The following table gathers calculated values of the formation energy, elastic constant C11 and Debye temperature for 11 crystals of space group F-43m. All of them come from MACE-MPA-0 calculations carried out in MACE.

| crystal | formation energy (eV/atom) | C11 (GPa) | elastic Debye temperature (K) |
|---|---|---|---|
| YTaW4 | 0.105 | 303.46 | 277 |
| TiTaRuW | −0.117 | 377.50 | 322 |
| AlFeNiRu | −0.305 | 243.49 | 432 |
| MnCoIrSi | −0.433 | 270.18 | 360 |
| Be4TeS7 | −0.469 | 70.99 | 357 |
| ZnCr4FeS8 | −0.641 | 99.62 | 367 |
| Hf5GeN8 | −1.405 | 305.22 | 438 |
| SnSiO4 | −2.126 | 117.04 | 374 |
| Al4CdCuO8 | −2.490 | 219.82 | 579 |
| LaNbAlPbO6 | −2.688 | 291.33 | 405 |
| BaSrTiNbO6 | −3.095 | 288.43 | 550 |

As a rule, crystals with a higher Debye temperature tend to have a lower formation energy, though the tendency is not strict. One exception is AlFeNiRu: its Debye temperature of 432 K is higher than that of ZnCr4FeS8 (367 K), but its formation energy, −0.305 eV/atom, is higher than the −0.641 eV/atom of ZnCr4FeS8. The same kind of deviation appears for Hf5GeN8 relative to LaNbAlPbO6. Here Hf5GeN8 has the higher Debye temperature, 438 K against 405 K, and yet a formation energy of −1.405 eV/atom, which is higher than the value of −2.688 eV/atom for LaNbAlPbO6.